SIESTA calculations with PBE give the density and minimum direct gap of the 10 crystals of four elements listed here.

| crystal | structure | density (g/cm³) | minimum direct gap (eV) |
|---|---|---|---|
| CsKHfF6 | P3m1 | 4.6 | 7.137 |
| Hf2SiGeO8 | I-4 | 7.9 | 4.317 |
| CsLiMoO4 | Cm | 3.0 | 3.731 |
| BaCaZr2O6 | Pm | 5.1 | 3.358 |
| Li2TaNbO6 | P4/m | 5.5 | 2.265 |
| SrMgFeH6 | F-43m | 3.4 | 1.482 |
| Y2Sc2InN5 | C2/m | 5.7 | 1.292 |
| CsTi2InO6 | P4/mmm | 5.8 | 1.172 |
| MgFePbH6 | F-43m | 5.6 | 0.760 |
| RbSrInP2 | P-4m2 | 3.1 | 0.574 |

The minimum direct gap ranges from 0.574 eV for RbSrInP2 to 7.137 eV for CsKHfF6. Density and minimum direct gap show no clear relation in this table. Averaged over the 3 crystals that contain indium, the minimum direct gap is 1.013 eV. The remaining crystals average 3.293 eV. As PBE usually overestimates volumes slightly, the densities are likely slightly too low.